For 13 films with (001) faces, the work function and density of states near the Fermi level were calculated with PBE in CP2K 2026.2. The results are given below. Before the present calculations, each structure was relaxed with PBEsol.

| crystal | crystal structure | film | work function (eV) | DOS within 0.2 eV of the Fermi level (states/eV per atom) |
|---|---|---|---|---|
| Rh(001) | fcc | 20.9 Å | 5.16 | 1.35 |
| LuNi4P2(001) | P4_2/mnm | 7.1 Å | 4.29 | 0.87 |
| FeGe(001) | P2_13 | 4.6 Å | 4.50 | 0.81 |
| WC(001) | Cmcm | 4.5 Å | 4.54 | 0.70 |
| W2C(001) | Pbcn | 10.4 Å | 3.90 | 0.62 |
| Ta2VC3(001) | Immm | 13.8 Å | 4.13 | 0.59 |
| ScS(001) | rock salt | 12.9 Å | 2.94 | 0.51 |
| YSe(001) | rock salt | 11.4 Å | 2.99 | 0.49 |
| WMoSi4(001) | I4_1/amd | 7.8 Å | 4.49 | 0.47 |
| Ni4SiGe3(001) | – | 12 Å, Si at the surface | 4.43 | 0.43 |
| Zr2HfN3(001) | Immm | 9.6 Å | 2.69 | 0.35 |
| HfN(001) | rock salt | 11.2 Å | 2.17 | 0.31 |
| Ti2CN(001) | Pmmn | 12.0 Å | 3.76 | 0.31 |

- The 3 crystals that contain nitrogen have a mean density of states near the Fermi level of 0.32 states/eV per atom, against 0.68 states/eV per atom for the others.
- As a rule, the work function rises as the density of states near the Fermi level rises, although individual crystals deviate.
- The tendency does not hold for W2C(001) and WMoSi4(001). Although W2C(001) has a higher density of states near the Fermi level (0.62 states/eV per atom against 0.47 states/eV per atom), its work function is smaller (3.90 eV against 4.49 eV).